Calculated band gaps of crystals that contain fluorine

For 11 crystals that contain fluorine, the band gaps were calculated with PBEsol, using FLEUR. The results are gathered in the table below. Before these calculations, the structures had been relaxed with another method, LDA. The column with the mean atomic mass is not calculated. Its values follow from the formula of each crystal.

| crystal | band gap (eV) | mean atomic mass (u) |
|---|---|---|
| AgF (rock salt) | 0.000 | 63 |
| TaVF (Cm) | 0.000 | 84 |
| Ag2F (CdI2 type) | 0.000 | 78 |
| ZrClF (P6_3/mmc) | 0.000 | 49 |
| Cd2HgF6 (Immm) | 1.927 | 60 |
| SnClF (P6_3/mmc) | 1.944 | 58 |
| RbCdF3 (cubic perovskite) | 3.094 | 51 |
| SrF2 (fluorite) | 7.146 | 42 |
| KHF2 (I4/mcm) | 7.497 | 20 |
| RbMgF3 (cubic perovskite) | 7.607 | 33 |
| LiF (rock salt) | 9.778 | 13 |

There is a tendency in the table for the mean atomic mass to be lower where the band gap is larger. An exception is Cd2HgF6. Its band gap (1.927 eV) is larger than that of ZrClF (0.000 eV), while its mean atomic mass (60 u) is higher than that of ZrClF (49 u).